# Calculated mean nearest-neighbour distance and Fermi velocity of crystals that contain antimony

For 6 crystals that contain antimony, the mean nearest-neighbour distance and Fermi velocity given here were calculated with PBE, using VASP.

```
crystal           mean nearest-neighbour distance (Å)  mean Fermi velocity (×10⁵ m/s)
BSb (CsCl type)                                 2.772                            13.6
AlSb (WC type)                                  3.130                            12.1
InSb (NiAs type)                                3.086                             8.3
NiAgSb2 (P-3m1)                                 2.686                             7.1
AlInSbN (P3m1)                                  2.176                             4.5
AuSbO2 (R-3m)                                   2.114                             3.5
```

Where the mean nearest-neighbour distance is larger, the Fermi velocity is mostly higher as well. AlSb goes against this trend. Its mean nearest-neighbour distance is larger than that of BSb, 3.130 Å against 2.772 Å. Yet its Fermi velocity is lower, 12.1 ×10⁵ m/s against 13.6 ×10⁵ m/s. Among these crystals, AlSb has the largest mean nearest-neighbour distance, at 3.130 Å, and AuSbO2 the smallest, at 2.114 Å.